## Crystals of space group P6_3/mmc compared by formation energy and density

Calculations with PBE in VASP 6.6.1 give the formation energy and density of 11 crystals of space group P6_3/mmc, collected in the table below.

```json
[
  {"crystal": "Ir2N", "formation energy (eV/atom)": 0.985, "density (g/cm³)": 18.21},
  {"crystal": "Pd2Pb", "formation energy (eV/atom)": -0.118, "density (g/cm³)": 12.00},
  {"crystal": "Tc2N", "formation energy (eV/atom)": -0.146, "density (g/cm³)": 10.32},
  {"crystal": "Mn3Sn", "formation energy (eV/atom)": 0.115, "density (g/cm³)": 8.49},
  {"crystal": "PdSi2", "formation energy (eV/atom)": 0.128, "density (g/cm³)": 5.88},
  {"crystal": "TiAs", "formation energy (eV/atom)": -0.924, "density (g/cm³)": 5.84},
  {"crystal": "Li2MgPb", "formation energy (eV/atom)": -0.236, "density (g/cm³)": 4.46},
  {"crystal": "Ti2Al3C4", "formation energy (eV/atom)": -0.447, "density (g/cm³)": 3.81},
  {"crystal": "RbLiTe2", "formation energy (eV/atom)": -0.676, "density (g/cm³)": 3.71},
  {"crystal": "CsMgCl3", "formation energy (eV/atom)": -1.997, "density (g/cm³)": 2.91},
  {"crystal": "Li2Ga", "formation energy (eV/atom)": -0.211, "density (g/cm³)": 2.87}
]
```

Where the density is higher, the formation energy is mostly higher too. Not every pair fits. With a density of 5.84 g/cm³, TiAs is ahead of Li2Ga at 2.87 g/cm³, but its formation energy of -0.924 eV/atom is lower than the -0.211 eV/atom of Li2Ga. Ir2N tops the list for formation energy with 0.985 eV/atom, while CsMgCl3 comes last with -1.997 eV/atom. Although CsMgCl3 and Li2Ga share nearly the same density (2.91 g/cm³ and 2.87 g/cm³), they differ clearly in formation energy, with -1.997 eV/atom and -0.211 eV/atom.